Density and Fermi velocity calculated for elemental crystals

Calculations with PBE in ABINIT provided the density and Fermi velocity of the 12 elemental crystals listed here. Calculations with PBE typically give slightly larger volumes than measurement, and correspondingly slightly lower densities.

```
crystal	density (g/cm³)	mean Fermi velocity (×10⁵ m/s)
Sc (bcc)	2.995	2.24
Ti (bcc)	4.605	2.96
Ru (bcc)	11.799	3.62
Fe (fcc)	8.826	3.80
Hf (fcc)	13.142	4.48
Nb (fcc)	8.230	4.89
Tc (hcp)	11.258	4.99
Cs (bcc)	1.892	5.47
Ir (fcc)	22.043	7.57
W (bcc)	18.927	8.01
Na (bcc)	1.028	10.87
Al (bcc)	2.649	16.12
```

The density ranges from 1.028 g/cm³ for Na to 22.043 g/cm³ for Ir. For these crystals, the density and the Fermi velocity appear unrelated. The 7 crystals that have the bcc structure have a mean density of 6.271 g/cm³. For the others, the mean is 12.700 g/cm³.